## Young's modulus and bulk modulus of crystals that contain indium

The following table gives the Young's modulus and bulk modulus of 15 crystals that contain indium. The values are results of GFN1-xTB calculations carried out in tblite.

```
crystal,Young's modulus (GPa),bulk modulus (GPa)
In5As3P2 (Cm),50.00,58.44
In3AsP2 (Pm),55.25,62.44
In4AsP3 (Cc),60.76,63.79
AlGa8InAs10 (P-4),67.55,58.17
In7P6N (Imm2),68.02,66.13
Al3Ga2InAs5P (Cm),69.47,64.06
Ga4InAs5 (Imm2),70.56,59.09
GaInAsP (Pmn2_1),72.77,64.28
Al2Ga3InAs4P2 (Pm),75.51,63.67
AlGa3In6P10 (C2),79.97,71.27
Ga3InAs2P2 (Pm),81.50,66.32
Ga2InAsP2 (Cc),83.86,68.15
AlGaInP3 (C222),88.08,72.03
InP (WC type),95.40,86.98
InP (NiAs type),107.63,91.41
```

Of the crystals in the table, InP (NiAs type) has the highest bulk modulus, at 91.41 GPa, and AlGa8InAs10 the lowest, at 58.17 GPa. The Young's modulus and the bulk modulus broadly go together: crystals whose Young's modulus is higher mostly have a higher bulk modulus.

A departure from this is found for Al2Ga3InAs4P2 and In7P6N. Although the Young's modulus of Al2Ga3InAs4P2 is higher (75.51 GPa versus 68.02 GPa), its bulk modulus is lower (63.67 GPa versus 66.13 GPa). Dividing the table by whether the crystals contain arsenic gives a mean bulk modulus of 62.84 GPa for the 10 that do and 77.56 GPa for those that do not.